## Calculated c-axis product of resistivity and mean free path and phonon-limited resistivity at 300 K for crystals of space group P-3m1

The table lists 7 crystals of space group P-3m1 with their c-axis product of resistivity and mean free path and phonon-limited resistivity at 300 K. All values were calculated with PBEsol in the unnamed code.

| crystal | c-axis product of resistivity and mean free path (×10⁻¹⁶ Ω m²) | resistivity from phonons at 300 K (μΩ cm) |
|---|---|---|
| HfNb2C3 | 12.844 | 22 |
| Hf2TiN3 | 8.550 | 18 |
| TiNb2C3 | 8.709 | 18 |
| Zr3C2 | 35.307 | 30 |
| Ti3C2 | 29.056 | 32 |
| ZrNb2C3 | 11.478 | 23 |
| InAg3 | 10.259 | 5 |

- Of all entries, Ti3C2 has the highest phonon-limited resistivity at 300 K (32 μΩ cm). At the other end stands InAg3, with 5 μΩ cm.
- On the whole, the phonon-limited resistivity at 300 K is higher where the c-axis product of resistivity and mean free path is larger. This is a tendency, not a law.
- Not every pair follows this. InAg3 has a c-axis product of resistivity and mean free path of 10.259 ×10⁻¹⁶ Ω m², and Hf2TiN3 one of 8.550 ×10⁻¹⁶ Ω m². The phonon-limited resistivity at 300 K of InAg3 is lower, however, at 5 μΩ cm compared with 18 μΩ cm.
- In the series TiNb2C3 18 μΩ cm, ZrNb2C3 23 μΩ cm, HfNb2C3 22 μΩ cm, one element is replaced by the next one down its group. The phonon-limited resistivity at 300 K neither rises nor falls all the way.